This table lists the outward shift of the neighbours and maximum shift of a host atom of 10 point defects in crystals that contain antimony. All values were calculated with PBE in VASP 6.6.1.

| crystal | crystal structure | defect | mean outward shift of neighbours (Å) | max. shift of a host atom (Å) |
|---|---|---|---|---|
| Al4SbAs2P | P3m1 | As vacancy (site 1 of 2), cell of 31 atoms | −0.39 | 1.147 |
| GeSb2Te2Se2 | – | Te vacancy (3-fold site), sheet, cell of 27 atoms | −0.13 | 0.327 |
| GaIn4Sb3P2 | R3m | P vacancy (next to 4 In), cell of 29 atoms | −0.12 | 0.608 |
| ScBi2SbTe4Se2 | – | Te vacancy (next to 3 Bi, 2 Sb and 1 Sc), sheet, cell of 19 atoms | −0.09 | 0.296 |
| BaSrSb4O12 | P2/m | O vacancy (site 3 of 4), cell of 35 atoms | −0.02 | 0.219 |
| Al3In3Sb4P2 | P3m1 | P vacancy (next to 4 Al), cell of 35 atoms | −0.02 | 0.926 |
| In4Sb3As | P-4m2 | In-on-Sb antisite (site 1 of 2), cell of 32 atoms | 0.02 | 0.090 |
| YPdSb | half-Heusler | Sb vacancy, cell of 23 atoms | 0.10 | 0.099 |
| In3Sb2P | P3m1 | Sb-on-P antisite, cell of 24 atoms | 0.18 | 0.237 |
| In4Sb3P | Pmm2 | In-on-P antisite, cell of 32 atoms | 0.19 | 0.294 |

Compare the maximum shift of a host atom with the outward shift of the neighbours. On the whole, a larger maximum shift of a host atom comes with a smaller outward shift of the neighbours. The tendency does not always hold. For the In-on-P antisite in In4Sb3P the maximum shift of a host atom is 0.294 Å, for the In-on-Sb antisite in In4Sb3As it is 0.090 Å. The outward shift of the neighbours of the In-on-P antisite in In4Sb3P is 0.19 Å, which is larger than the 0.02 Å of the In-on-Sb antisite in In4Sb3As.